For this table we calculated the work function and density of states near the Fermi level of 16 films with (110) faces, using PBE as implemented in CP2K. The geometries going into these calculations come from a prior relaxation with LDA.

<table>
<tr><th>crystal</th><th>crystal structure</th><th>film</th><th>work function (eV)</th><th>DOS within 0.2 eV of the Fermi level (states/eV per atom)</th></tr>
<tr><td>Hf2Cu(110)</td><td>I4/mmm</td><td>8.8 Å</td><td>4.051</td><td>1.1</td></tr>
<tr><td>W2Mo(110)</td><td>Cmme</td><td>5.1 Å</td><td>4.243</td><td>1.0</td></tr>
<tr><td>TiWSi4(110)</td><td>F222</td><td>6.0 Å</td><td>4.394</td><td>0.6</td></tr>
<tr><td>AlIr(110)</td><td>CsCl type</td><td>8.4 Å</td><td>5.149</td><td>0.4</td></tr>
<tr><td>LaAlGe(110)</td><td>I4_1md</td><td>6.0 Å</td><td>3.412</td><td>0.4</td></tr>
<tr><td>MnZn2Ni(110)</td><td>P4/mmm</td><td>7.4 Å</td><td>4.395</td><td>0.7</td></tr>
<tr><td>TiMo(110)</td><td>C2/m</td><td>6.9 Å</td><td>3.666</td><td>1.2</td></tr>
<tr><td>MnIr(110)</td><td>P4/mmm</td><td>3.7 Å</td><td>4.970</td><td>1.5</td></tr>
<tr><td>NbNiSi(110)</td><td>half-Heusler</td><td>5.9 Å</td><td>4.593</td><td>0.6</td></tr>
<tr><td>HfTi2(110)</td><td>C2/m</td><td>8.6 Å</td><td>3.376</td><td>1.3</td></tr>
<tr><td>SrMgScCd(110)</td><td>P4mm</td><td>7.8 Å</td><td>3.030</td><td>1.2</td></tr>
<tr><td>MnAl2Ni(110)</td><td>P4/mmm</td><td>7.8 Å</td><td>4.777</td><td>0.5</td></tr>
<tr><td>MoSiGe(110)</td><td>I4mm</td><td>4.6 Å</td><td>4.386</td><td>0.7</td></tr>
<tr><td>LuPtBi(110)</td><td>half-Heusler</td><td>11.5 Å</td><td>3.719</td><td>0.2</td></tr>
<tr><td>TaNbWC3(110)</td><td>I4mm</td><td>6.6 Å</td><td>3.789</td><td>0.5</td></tr>
<tr><td>HfC(110)</td><td>rock salt</td><td>4.9 Å</td><td>3.550</td><td>0.5</td></tr>
</table>

For these crystals, density of states near the Fermi level and work function vary largely independently of each other.